## Table of change in volume per atom and substitution energy for aluminium-doped crystals

Below are 14 aluminium-doped crystals. The change in volume per atom and substitution energy in the table come from PBEsol calculations run in VASP 6.6.1.

```json
[
  {"crystal": "TiSn3SeS7", "crystal structure": "Cm", "defect": "Al-doped, cell of 24 atoms", "change in volume (%)": -3.167, "substitution energy (eV)": -0.910},
  {"crystal": "Cu2HgSnS4", "crystal structure": "I-42m", "defect": "Al-doped, cell of 32 atoms", "change in volume (%)": -1.976, "substitution energy (eV)": -1.490},
  {"crystal": "InBP2", "crystal structure": "R3m", "defect": "Al-doped, cell of 28 atoms", "change in volume (%)": -1.826, "substitution energy (eV)": -1.391},
  {"crystal": "Cs2CdSe2O6", "crystal structure": "R-3m", "defect": "Al-doped, cell of 44 atoms", "change in volume (%)": -1.416, "substitution energy (eV)": -1.528},
  {"crystal": "K2HgO2", "crystal structure": "I4/mmm", "defect": "Al-doped, cell of 25 atoms", "change in volume (%)": -1.353, "substitution energy (eV)": -2.172},
  {"crystal": "Li5In4", "crystal structure": "P-3m1", "defect": "Al-doped, cell of 36 atoms", "change in volume (%)": -0.969, "substitution energy (eV)": 0.430},
  {"crystal": "Zn3Hg2Se3S2", "crystal structure": "R3m", "defect": "Al-doped, cell of 30 atoms", "change in volume (%)": -0.646, "substitution energy (eV)": -1.184},
  {"crystal": "GaN", "crystal structure": "wurtzite", "defect": "Al-doped, cell of 36 atoms", "change in volume (%)": -0.437, "substitution energy (eV)": -1.752},
  {"crystal": "Cd3HgSe4", "crystal structure": "P3m1", "defect": "Al-doped, cell of 32 atoms", "change in volume (%)": -0.271, "substitution energy (eV)": -0.001},
  {"crystal": "GaP", "crystal structure": "I-4m2", "defect": "Al-doped, +2.4% biaxial strain in the (001) plane, cell of 32 atoms", "change in volume (%)": 0.067, "substitution energy (eV)": -0.324},
  {"crystal": "SnGeSiC", "crystal structure": "P6_3mc", "defect": "Al-doped, cell of 32 atoms", "change in volume (%)": 0.301, "substitution energy (eV)": 0.724},
  {"crystal": "Li4Zn4As3P", "crystal structure": "P-43m", "defect": "Al-doped, cell of 24 atoms", "change in volume (%)": 1.108, "substitution energy (eV)": 0.847},
  {"crystal": "Mg2Zn4Se3S3", "crystal structure": "P3m1", "defect": "Al-doped, cell of 36 atoms", "change in volume (%)": 1.259, "substitution energy (eV)": 0.823},
  {"crystal": "ScTaFe2", "crystal structure": "Heusler", "defect": "Al-doped, cell of 32 atoms", "change in volume (%)": 1.508, "substitution energy (eV)": 0.601}
]
```

There is a tendency for the substitution energy to be higher where the change in volume per atom is larger. An exception to this is Al-doped GaN compared with Al-doped TiSn3SeS7. Its change in volume per atom is larger (−0.437 % against −3.167 %), and still its substitution energy (−1.752 eV) is lower than that of Al-doped TiSn3SeS7 (−0.910 eV). The mean change in volume per atom is 0.574 % among the 3 crystals that contain zinc and −0.867 % among the others.